## Comparing heat capacity at 300 K and formation energy in crystals that contain iridium

We calculated the heat capacity at 300 K and formation energy of 6 crystals that contain iridium with PBEsol, using VASP 6.6.1. The results are shown in the table below.

```
crystal    structure  isobaric heat capacity at 300 K (J/(K·mol of atoms))  formation energy (eV/atom)
AgIr3     Cu3Au type                                                  25.7                      0.4771
Cu3Ir     Cu3Au type                                                  24.5                      0.1285
NbIr3     Cu3Au type                                                  24.3                     -0.6329
ZrIr3     Cu3Au type                                                  24.6                     -0.7497
Al4Rh3Ir       Im-3m                                                  22.7                     -1.0573
LaIr2Si2      I4/mmm                                                  22.9                     -1.0793
```

As a rule, crystals with a higher formation energy also have a higher heat capacity at 300 K, though the rule does not hold in every case. Cu3Ir does not follow this pattern. Its formation energy of 0.1285 eV/atom is higher than the -0.7497 eV/atom of ZrIr3, yet its heat capacity at 300 K, 24.5 J/(K·mol of atoms), is lower than that of ZrIr3 (24.6 J/(K·mol of atoms)). Among these crystals, the formation energy is highest for AgIr3, where it reaches 0.4771 eV/atom. It is lowest for LaIr2Si2, at -1.0793 eV/atom.